# Volume per atom and minimum direct gap computed for crystals of space group C2 that contain oxygen

The table lists volume per atom and minimum direct gap for 8 crystals of space group C2 that contain oxygen, calculated with PBE in CP2K. Mean atomic mass needs no calculation. The formula fixes it.

```
crystal,mean atomic mass (u),volume per atom (Å³),minimum direct gap (eV)
SiSn2PbO8,50,14.552,0.84
Li4YVO6,22,9.824,1.82
Sn2CO6,38,13.470,1.96
SiGeSn2O8,39,17.138,2.54
SiGe2SnO8,35,16.058,2.73
Li4YNbO6,25,10.527,3.42
LaYNb2O8,45,13.511,3.72
Li4YTaO6,33,10.477,4.08
```

Knowing the minimum direct gap of an entry says little about its mean atomic mass in this table. Li4YTaO6 has the largest minimum direct gap in the table, 4.08 eV, and SiSn2PbO8 the smallest, 0.84 eV.

Whether every crystal here can actually be made is not settled by these calculations, and some are known only on paper.